Calculated values of lattice parameter a, band gap and density: crystals of space group P-3m1 that contain nitrogen

Listed here are 8 crystals of space group P-3m1 that contain nitrogen together with their lattice parameter a, band gap and density, as calculated in VASP 6.6.1 at the HSE06 level.

| crystal | a (Å) | band gap (eV) | density (g/cm³) |
|---|---|---|---|
| Li6NCl3 | 3.6150 | 3.259 | 1.9 |
| Li6Br3N | 3.7629 | 3.110 | 3.0 |
| MgBe2N2 | 2.9314 | 5.432 | 3.1 |
| Li2TiN2 | 3.0494 | 1.927 | 3.4 |
| Li6I3N | 4.0017 | 3.006 | 3.7 |
| Li2SnN2 | 3.2431 | 3.327 | 5.4 |
| Li2HfN2 | 3.2285 | 2.994 | 7.5 |
| LuYN2 | 3.4108 | 1.000 | 8.6 |

The lattice parameter a ranges from 2.9314 Å for MgBe2N2 to 4.0017 Å for Li6I3N. In this table there is no clear relation between the lattice parameter a and the density.